## Computed ionisation energy, electron affinity and band gap for a set of films that contain arsenic

Calculations with PBE+D3, carried out in GPAW 26.7.0, gave the ionisation energy, electron affinity and band gap of 12 films that contain arsenic shown in the table. Before the properties were calculated, each structure had been relaxed at the PBEsol level.

```
crystal            crystal structure                    film  ionisation energy (eV)  electron affinity (eV)  band gap (eV)
AlAs(110)                zinc blende                  18.1 Å                     5.3                     4.4          0.917
InAs(110)                zinc blende                  10.7 Å                     4.8                     4.2          0.674
AlGa2SbAs2(11-20)               P3m1                   8.3 Å                     4.9                     4.0          0.854
ZnSnSbAs(110)                      –  9 Å, As at the surface                     4.7                     4.4          0.307
AlInSbAs(11-20)                  R3m                   4.3 Å                     5.0                     3.5          1.510
BiAsO4(001)                   I4_1/a                   8.7 Å                     6.9                     4.3          2.596
Hg2AsI(11-20)                    R3m                   6.8 Å                     5.4                     3.7          1.682
Al3Ga2As3P2(010)                  Cm                   4.0 Å                     5.6                     3.7          1.888
Ga3InSbAs3(010)                   Cm                  10.4 Å                     4.8                     4.1          0.688
GaInSbAs(11-20)                 P3m1                   6.4 Å                     4.9                     4.5          0.385
Mg2AsCl(11-20)                   R3m                   8.7 Å                     5.3                     4.4          0.913
Cd2AsCl(11-20)                  P3m1                   4.4 Å                     5.4                     3.6          1.834
```

With 2.596 eV, BiAsO4(001) showed the largest band gap of all entries. At the other end, the band gap of ZnSnSbAs(110) was 0.307 eV. In most cases, a higher ionisation energy was accompanied by a larger band gap. The trend was broken by GaInSbAs(11-20) and Ga3InSbAs3(010): although the ionisation energy was higher for GaInSbAs(11-20) (4.9 eV) than for Ga3InSbAs3(010) (4.8 eV), the band gap of GaInSbAs(11-20) was smaller, at 0.385 eV against 0.688 eV.